# Survey of crystals that contain zirconium with respect to densities of states near the Fermi level

Calculations with PBE in VASP 6.6.1 were carried out for 10 crystals that contain zirconium. The table gives the resulting densities of states near the Fermi level. Prior to these calculations, all structures were relaxed with PBEsol. Mean atomic masses are included for reference. They follow from the formula and are not outputs of the calculations.

```
crystal,structure,mean atomic mass (u),DOS within 0.2 eV of the Fermi level (states/eV per atom)
ZrTiSi4,Amm2,41.9,0.230
Zr4CN3,Pm-3m,52.4,0.291
ZrHf2NbN4,Cmmm,74.6,0.363
ZrPdSi2,Pmc2_1,63.5,0.372
ZrPtGe2,Pmn2_1,107.9,0.379
ZrNbPb2O6,R3m,69.5,0.379
SrZrPt4,F-43m,159.9,0.481
Zr2VRu3Si3,Amm2,69.0,0.617
ZrCu,Cm,77.4,0.994
Zr3Ga2,P4/mbm,82.6,1.077
```

In general, the mean atomic mass is higher where the density of states near the Fermi level is higher, with some exceptions. The tendency does not hold for Zr2VRu3Si3 and ZrPtGe2: with 0.617 states/eV per atom the density of states near the Fermi level of Zr2VRu3Si3 is higher than the 0.379 states/eV per atom of ZrPtGe2, while the mean atomic mass of Zr2VRu3Si3, 69.0 u, is lower than that of ZrPtGe2, 107.9 u.